The table lists surface energy and mean nearest-neighbour distance for 19 films that contain oxygen. All values were calculated with SevenNet-l3i5+D3(BJ) in SevenNet.

| crystal | crystal structure | film | surface energy (J/m²) | mean nearest-neighbour distance (Å) |
|---|---|---|---|---|
| ZnP2O6(001) | C2/c | 9.5 Å | 1.145 | 1.574 |
| SiO2(0001) | P3_121 | 9.1 Å | 2.414 | 1.596 |
| SiGeN2O(010) | Cm | 7.5 Å | 2.183 | 1.695 |
| Al2SiGeO7(010) | Cm | 11.8 Å | 1.834 | 1.720 |
| KSrCO3F(11-20) | P-6m2 | 13.1 Å | 0.561 | 1.832 |
| GeSnO4(001) | P2_1/c | 5.1 Å | 1.439 | 1.878 |
| CuScO2(11-20) | P6_3/mmc | 4.8 Å | 1.414 | 1.883 |
| Li2TaNbO6(11-20) | R-3 | 5.2 Å | 1.108 | 1.888 |
| Ga2O3(0001) | R-3c | 9.0 Å | 1.214 | 1.888 |
| ZnO(10-10) | wurtzite | 5.7 Å | 1.085 | 1.900 |
| AgAsO2(001) | C2 | 18.9 Å | 0.505 | 1.917 |
| ZrZnO3(11-20) | R3c | 7.9 Å | 1.361 | 1.994 |
| Hf2N2O(101) | I4/mmm | 7.4 Å | 1.098 | 1.999 |
| ScZnInO4(11-20) | R3m | 8.6 Å | 1.258 | 2.004 |
| Mg4NiO5(100) | C2/m | 12.8 Å | 3.360 | 2.011 |
| HfO2(001) | Pbca | 15.1 Å | 1.954 | 2.063 |
| LaYO3(11-20) | P3m1 | 3.8 Å | 1.137 | 2.187 |
| Y2O3(0001) | R-3c | 14.9 Å | 1.585 | 2.200 |
| RbTlO(100) | P4/nmm | 7.6 Å | 0.225 | 2.372 |

Compare surface energy with mean nearest-neighbour distance. No clear pattern emerges in this table. Compare ZnP2O6(001) with LaYO3(11-20). Their surface energy values, 1.145 J/m² and 1.137 J/m², nearly match. Their mean nearest-neighbour distance values, 1.574 Å and 2.187 Å, clearly do not. At the top of the range is RbTlO(100), with the largest mean nearest-neighbour distance: 2.372 Å. At the bottom is ZnP2O6(001), with 1.574 Å.